# Crystals of four elements: band gaps

The band gaps given here for 17 crystals of four elements are calculated values (HSE06, the unnamed code). Atomic positions and cell parameters were taken from earlier relaxations with PBEsol. The mean atomic mass in the table is determined by the composition alone and is not an output of the calculations.

| crystal | structure | mean atomic mass (u) | band gap (eV) |
|---|---|---|---|
| Hf2Ti2TaN5 | Imm2 | 70.37 | 0.0 |
| Sr2NbRuO6 | I4/m | 46.52 | 0.0 |
| Cs2NbCuSe4 | Fddd | 92.27 | 2.6 |
| Al5Ga2Sb2As5 | R3m | 63.75 | 0.9 |
| Al2GaInN4 | P-42m | 36.82 | 3.1 |
| Ti2GeSnO6 | P4/mmm | 38.31 | 2.4 |
| Ca2TiMn2O8 | C2/m | 28.15 | 3.6 |
| LaCrAsO | P4/nmm | 70.46 | 0.0 |
| ScAl2InO6 | I-42m | 30.97 | 3.2 |
| AgBiSeS | P2/m | 106.97 | 0.7 |
| Li2TaNbO6 | P4/mmm | 38.37 | 2.9 |
| CuPb2TeO6 | I4/m | 70.15 | 2.4 |
| CdNiTeSe | R3m | 94.42 | 0.0 |
| VCoAsO6 | Cc | 31.20 | 2.8 |
| CrAg6GeS8 | Pm | 64.27 | 0.7 |
| Mn2FeAgO6 | R3 | 36.96 | 1.4 |
| Ba3ZrSn2O9 | P4/mmm | 58.98 | 3.2 |

The mean atomic mass tends to decrease as the band gap increases: crystals whose band gap is larger mostly have a lower mean atomic mass. Compared with Sr2NbRuO6, Cs2NbCuSe4 has a larger band gap (2.6 eV against 0.0 eV) and nevertheless a higher mean atomic mass (92.27 u against 46.52 u). A further exception is Ba3ZrSn2O9: its band gap of 3.2 eV is larger than that of Mn2FeAgO6 (1.4 eV), yet its mean atomic mass of 58.98 u is higher than that of Mn2FeAgO6 (36.96 u).